### Maximum zone-centre phonon frequency without LO shift and elastic constant C12 for a set of crystals of four elements

Given: the maximum zone-centre phonon frequency without LO shift and elastic constant C12 of 11 crystals of four elements, as calculated with SevenNet-l3i5 in SevenNet.

```
crystal       structure  max. phonon at Γ, no LO shift (cm⁻¹)  C12 (GPa)
GePbSeS          P4/mmm                                157.24      62.47
YGaRu3Bi          P-6m2                                233.50     117.89
NiPd2SiGe2        P-4m2                                326.99     173.14
Mg2Cd2SeS3         P3m1                                343.58      42.46
Al4CoNi2Pt       I4/mmm                                361.94     155.76
Fe3NiPtRu          P4mm                                375.48     248.42
RuWSi3Ge           P4mm                                539.83     210.59
Sr3Ti2NbO9       P4/mmm                                611.92      95.41
KCeRu2O6         P4/mmm                                759.20     104.12
K2NbBiO6          Fm-3m                                772.13      47.00
Hf3Nb3Al6C10      P-3m1                                840.21     148.54
```

In this table, maximum zone-centre phonon frequency without LO shift and elastic constant C12 show no clear relation.